Point defects in crystals that contain fluorine compared by maximum atomic spin moment and gap between filled and empty levels

None of the values in this table are measured. The maximum atomic spin moment and gap between filled and empty levels of these 8 point defects in crystals that contain fluorine come from HSE06 calculations carried out in the unnamed code. Keep in mind that the structures were not relaxed with the same method: the relaxation was done with PBE.

| crystal | crystal structure | defect | max. spin moment of an atom (μB) | gap between filled and empty levels (eV) |
|---|---|---|---|---|
| NaCo5O3F5 | Cm | Co vacancy (next to 4 F and 2 O), cell of 27 atoms | 2.989 | 0.716 |
| CdSnF6 | R-3 | Bi-doped, +3% biaxial strain in the (0001) plane, cell of 32 atoms | 0.149 | 1.405 |
| ZrSeF2 | P4/mmm | Nb-doped, cell of 32 atoms | 0.618 | 0.920 |
| La2SbClF2 | P4mm | F vacancy, cell of 23 atoms | 0.046 | 0.449 |
| CaClF | P4/nmm | Cl interstitial, cell of 49 atoms | 0.385 | 0.000 |
| ZrZnF6 | Fm-3m | Zr vacancy, cell of 31 atoms | 0.432 | 0.000 |
| LiF | rock salt | F vacancy, cell of 53 atoms | 0.017 | 2.296 |
| NaFeF3 | Cmcm | H interstitial, cell of 31 atoms | 3.512 | 0.830 |

For this set of crystals, gap between filled and empty levels and maximum atomic spin moment appear to be unrelated. The maximum atomic spin moment runs from 0.017 μB for the F vacancy in LiF up to 3.512 μB for the H interstitial in NaFeF3.